For 6 crystals of space group R-3, the effective electron mass and minimum direct gap were computed with GLLB-SC using GPAW, and the results are given in the table. Before these calculations, all structures had been relaxed using PBE. No calculation is involved in the mean atomic mass, which is obtained from the formula of each crystal.

```
crystal     mean atomic mass (u)  electron mass (mₑ)  minimum direct gap (eV)
Li2MgSi2O6                    17               0.532                     7.06
Ba2MgB6O12                    26               0.542                     9.29
Li8HfO6                       22               0.674                     8.84
Li2TaNbO6                     38               0.833                     5.32
MgCdC2O6                      26               0.873                     6.88
NaTaO3                        50               2.867                     7.40
```

The largest effective electron mass belongs to NaTaO3 (2.867 mₑ), the smallest to Li2MgSi2O6 (0.532 mₑ). There is a general tendency for the effective electron mass to be larger when the mean atomic mass is higher. Against this tendency, the effective electron mass of Ba2MgB6O12 is smaller than that of Li8HfO6, 0.542 mₑ as opposed to 0.674 mₑ, even though Ba2MgB6O12 has the higher mean atomic mass of the two (26 u as opposed to 22 u). Separating the 3 crystals that contain magnesium from the rest gives mean effective electron mass values of 0.649 mₑ and 1.458 mₑ respectively.